This section looks at 15 films with (10-10) faces that contain hafnium. For each of them, the surface energy and mean nearest-neighbour distance were calculated with PET-OMat-S, using UPET 0.3.1.

```
crystal          crystal structure    film  surface energy (J/m²)  mean nearest-neighbour distance (Å)
Hf(10-10)                      hcp  13.7 Å                    2.0                               3.0972
ZrHfSn(10-10)                P-62m   6.7 Å                    1.6                               2.9556
ScHfSi(10-10)             P6_3/mmc  16.1 Å                    1.5                               2.7788
HfAl2(10-10)              P6_3/mmc  13.5 Å                    1.6                               2.7388
HfSi(10-10)              NiAs type   6.5 Å                    1.3                               2.6679
HfOs2(10-10)              P6_3/mmc   4.5 Å                    2.7                               2.6336
HfAlNi(10-10)                P-62m  11.8 Å                    2.1                               2.5306
HfNi2Sb(10-10)            P6_3/mmc  11.0 Å                    1.9                               2.4962
Zr2HfN3(10-10)               P-3m1  11.0 Å                    2.3                               2.1792
ZrHfC2(10-10)                 R-3m   4.7 Å                    3.6                               2.1577
Zr2HfCN2(10-10)              P-3m1   8.4 Å                    2.5                               2.1559
ZrHf2CN2(10-10)              P-3m1   8.4 Å                    2.5                               2.1441
Hf2TiC3(10-10)               P-3m1   8.3 Å                    3.5                               2.1340
Hf2TiCN2(10-10)              P-3m1  11.0 Å                    2.6                               2.1130
HfTi2N3(10-10)               P-3m1   7.9 Å                    2.5                               2.0358
```

On the whole, the surface energy tends to be lower where the mean nearest-neighbour distance is larger. An exception is ZrHfC2(10-10): its mean nearest-neighbour distance is larger than that of HfTi2N3(10-10) (2.1577 Å against 2.0358 Å), yet its surface energy is higher (3.6 J/m² against 2.5 J/m²). The mean nearest-neighbour distance ranges from 2.0358 Å for HfTi2N3(10-10) up to 3.0972 Å for Hf(10-10). ZrHfC2(10-10) and ZrHf2CN2(10-10) have nearly the same mean nearest-neighbour distance (2.1577 Å and 2.1441 Å), but their surface energy is clearly different, 3.6 J/m² for ZrHfC2(10-10) and 2.5 J/m² for ZrHf2CN2(10-10).